## A table of densities of states near the Fermi level for crystals of space group P4/mmm

Using VASP 6.6.1 with optB88-vdW, the densities of states near the Fermi level were calculated for 13 crystals of space group P4/mmm, and the table below gives the values. All calculations start from structures relaxed earlier with PBE. As for the mean atomic mass, it follows from the formula rather than from the calculations.

| crystal | DOS within 0.2 eV of the Fermi level (states/eV per atom) | mean atomic mass (u) |
|---|---|---|
| FeNi | 0.7 | 57.27 |
| KTi2FeO6 | 0.2 | 28.67 |
| IrRu | 0.9 | 146.64 |
| Sr2NbSnO6 | 0.3 | 48.29 |
| KLaRu2O6 | 0.7 | 47.61 |
| Fe2Co2N | 1.0 | 48.71 |
| Nb2SiC | 0.5 | 56.48 |
| AuPt | 0.8 | 196.03 |
| Sr2TiRuO6 | 0.4 | 42.02 |
| FeNi6Pt | 1.3 | 75.39 |
| TiCdSO2 | 0.1 | 44.87 |
| TiSnSO2 | 0.1 | 46.13 |
| NbSnPb2O6 | 0.4 | 72.20 |

The 7 crystals that contain oxygen have a mean density of states near the Fermi level of 0.3 states/eV per atom, the others one of 0.9 states/eV per atom. Where the density of states near the Fermi level is higher, the mean atomic mass is mostly higher too. Against this trend, KLaRu2O6 has a higher density of states near the Fermi level than NbSnPb2O6 (0.7 states/eV per atom and 0.4 states/eV per atom), but a mean atomic mass that is lower, 47.61 u as opposed to 72.20 u. Whether all of these crystals can actually be made is not shown by calculations of this kind, and some of them exist only on paper.